**Estimated Vickers hardness and elastic constant C13 across crystals of space group P3m1**

This data set contains 7 crystals of space group P3m1. For each, VASP with r2SCAN+D3(BJ) provides the calculated estimated Vickers hardness and elastic constant C13. These results describe crystals that may or may not be made in practice, and some of them exist only on paper.

\begin{tabular}{lrr}
\hline
crystal & estimated Vickers hardness (GPa) & C13 (GPa) \\
\hline
GaInSb2 & 3.90 & 23.4 \\
AlGaIn2Sb4 & 3.96 & 24.2 \\
InAlSb2 & 4.04 & 25.4 \\
AlGaInSb3 & 4.05 & 26.8 \\
GaInAs2 & 5.28 & 31.4 \\
AlGaInAs3 & 5.94 & 36.2 \\
AlGaIn2P4 & 6.32 & 41.4 \\
\hline
\end{tabular}

AlGaIn2P4 has the highest estimated Vickers hardness in the table, at 6.32 GPa, and GaInSb2 has the lowest, at 3.90 GPa. The order by elastic constant C13 and the order by estimated Vickers hardness match completely. The mean estimated Vickers hardness is 3.99 GPa among the 4 crystals that contain antimony and 5.85 GPa among the others.